Set out below are the maximum shift of a host atom and defect formation energy of 13 point defects in crystals that contain carbon. Every value was calculated with UPET, using PET-OMat-S.

| crystal | crystal structure | defect | max. shift of a host atom (Å) | defect formation energy (eV) |
|---|---|---|---|---|
| ZrHfAl4C5 | R3m | Al vacancy (site 2 of 4), cell of 32 atoms | 0.13 | 5.9 |
| NbW2CN2 | P3m1 | N vacancy (next to 6 W), cell of 23 atoms | 0.03 | 1.6 |
| TiNbC2 | P4/mmm | C vacancy (next to 4 Nb and 2 Ti), cell of 31 atoms | 0.09 | 0.3 |
| Si5Ge5SnC | Pm | Ge interstitial, cell of 25 atoms | 0.79 | 0.9 |
| Si7C | P-43m | Si-on-C antisite, cell of 32 atoms | 0.36 | 0.0 |
| MoSi2C3 | P3m1 | Si-on-C antisite (next to 3 Mo and 1 Si), cell of 24 atoms | 0.30 | 1.4 |
| TaNb3C4 | P-6m2 | Nb interstitial, cell of 33 atoms | 0.19 | 3.5 |
| Ge2Sn3C | P3m1 | Ge interstitial, cell of 25 atoms | 0.81 | 1.1 |
| Zr2CN | P4/mmm | C interstitial, cell of 33 atoms | 0.30 | 4.4 |
| Ti3WCN | Imm2 | H interstitial, cell of 31 atoms | 0.02 | -0.5 |
| Si3Sn2C | P3m1 | Si interstitial, cell of 25 atoms | 1.51 | 2.5 |
| Ta2Si3C5 | R3m | Li interstitial, cell of 41 atoms | 0.66 | 0.1 |
| Nb3CN2 | R32 | C-on-N antisite, cell of 24 atoms | 0.01 | 2.0 |

At 5.9 eV, the defect formation energy of the Al vacancy in ZrHfAl4C5 is the highest in the table, whereas that of the H interstitial in Ti3WCN, at -0.5 eV, is the lowest. The defect formation energy does not appear to follow the maximum shift of a host atom in any consistent way here.

All defects considered are neutral. Their energies are taken with respect to exchange of atoms with the pure elements.